Calculated density and volume per atom of crystals of space group I4/mmm

For 14 crystals of space group I4/mmm, the density and volume per atom were calculated with PBE in VASP 6.6.1. The results are given in the following table. The mean atomic mass listed in the table is obtained from the formula and not from the calculations.

| crystal | density (g/cm³) | volume per atom (Å³) | mean atomic mass (u) |
|---|---|---|---|
| Ca2Zr2N | 3.1 | 30.07 | 55.3 |
| BP3 | 3.2 | 13.43 | 25.9 |
| YS3 | 3.8 | 20.18 | 46.3 |
| ZnS2 | 3.9 | 18.29 | 43.2 |
| Ti4C3 | 4.7 | 11.56 | 32.5 |
| Ti3B | 4.7 | 13.66 | 38.6 |
| GaO3 | 5.4 | 8.97 | 29.4 |
| Al2Ru | 6.1 | 14.01 | 51.7 |
| SrCu2As2 | 6.2 | 19.55 | 72.9 |
| Sn2Pb | 8.4 | 29.32 | 148.2 |
| NbPd3 | 11.0 | 15.58 | 103.0 |
| HfH2 | 11.4 | 8.74 | 60.2 |
| Ta2Bi2O | 11.7 | 22.62 | 159.2 |
| Pt2S | 15.3 | 15.23 | 140.7 |

The density ranges from 3.1 g/cm³ for Ca2Zr2N to 15.3 g/cm³ for Pt2S. The data indicate that mean atomic mass and density tend to increase together. A higher mean atomic mass is mostly accompanied by a higher density. This does not hold for Ca2Zr2N and GaO3. The mean atomic mass is 55.3 u for Ca2Zr2N and 29.4 u for GaO3, whereas the density is 3.1 g/cm³ for Ca2Zr2N and 5.4 g/cm³ for GaO3, so that the density of Ca2Zr2N is lower. The lower density of Ca2Zr2N relative to GaO3, despite its heavier atoms, is explained by volume. Each atom of Ca2Zr2N occupies 30.07 Å³, compared with 8.97 Å³ in GaO3.